Calculated volume per atom and elastic constant C13 of crystals of space group P4mm

For 16 crystals of space group P4mm, I calculated the volume per atom and elastic constant C13 with PET-OMat-S as implemented in UPET 0.3.1. The results are collected in the following table.

| crystal | volume per atom (Å³) | C13 (GPa) |
|---|---|---|
| Ru4AsP | 14.34 | 164.64 |
| Co3PtSi4 | 12.25 | 152.66 |
| ScZrMnCo | 16.02 | 58.72 |
| Ru4BiP | 16.33 | 131.27 |
| CoCu2Sn | 14.05 | 98.87 |
| Ta2CrWN2 | 11.92 | 175.04 |
| Ti5Al10Co | 15.46 | 72.78 |
| TiCo3Rh3Mo | 12.93 | 160.65 |
| TiNbCr2N2 | 10.94 | 156.83 |
| Ru4SbP | 15.53 | 143.52 |
| MgZn2SbP | 22.41 | 24.87 |
| FeCo2Pd | 12.33 | 145.32 |
| AlGaNi2Cu2Ru2 | 12.51 | 154.13 |
| Mn3Ni3Sn2 | 13.82 | 77.48 |
| LaSmSb2Te2 | 30.43 | 27.04 |
| Zn2SnSbP | 25.08 | 33.58 |

Of the crystals in the table, Ta2CrWN2 has the highest elastic constant C13 (175.04 GPa) and MgZn2SbP the lowest (24.87 GPa). Looking at the elastic constants C13 and volumes per atom together, a higher elastic constant C13 is mostly accompanied by a smaller volume per atom. The tendency does not hold for Ru4AsP and FeCo2Pd. The elastic constant C13 of Ru4AsP is higher (164.64 GPa, against 145.32 GPa for FeCo2Pd). Its volume per atom is larger (14.34 Å³, against 12.33 Å³). The mean elastic constant C13 is 57.25 GPa among the 4 crystals that contain antimony and 129.03 GPa among the others.